# Crystals that contain lutetium and their band gap and electronic permittivity

Listed here are 7 crystals that contain lutetium together with their band gap and electronic permittivity. The calculations used r2SCAN+D3(BJ) as implemented in the unnamed code. Geometries come from a prior relaxation with r2SCAN. Mean atomic masses come straight from the formulas, not from the calculations.

<table>
<tr><th>crystal</th><th>structure</th><th>band gap (eV)</th><th>electronic relative permittivity</th><th>mean atomic mass (u)</th></tr>
<tr><td>Lu2S3</td><td>R-3c</td><td>2.86</td><td>5.79</td><td>89</td></tr>
<tr><td>Lu2SO2</td><td>Ima2</td><td>2.72</td><td>4.87</td><td>83</td></tr>
<tr><td>LuTa2InO8</td><td>P2</td><td>4.20</td><td>4.41</td><td>65</td></tr>
<tr><td>LuVO4</td><td>I4_1/amd</td><td>3.32</td><td>4.15</td><td>48</td></tr>
<tr><td>Lu2O3</td><td>R-3c</td><td>4.62</td><td>3.98</td><td>80</td></tr>
<tr><td>LuY2ScO6</td><td>Cm</td><td>4.50</td><td>3.94</td><td>49</td></tr>
<tr><td>LuYAl2O6</td><td>Imm2</td><td>5.13</td><td>3.91</td><td>41</td></tr>
</table>

Of all entries, LuYAl2O6 has the largest band gap (5.13 eV) and Lu2SO2 the smallest (2.72 eV). Crystals with a larger band gap mostly have a lower electronic permittivity. Compare Lu2S3 with Lu2SO2. Lu2S3 has the larger band gap, 2.86 eV against 2.72 eV, and still its electronic permittivity of 5.79 is higher than the 4.87 of Lu2SO2.

Whether each of these crystals can be made is not settled by such calculations, and some of them exist only on paper.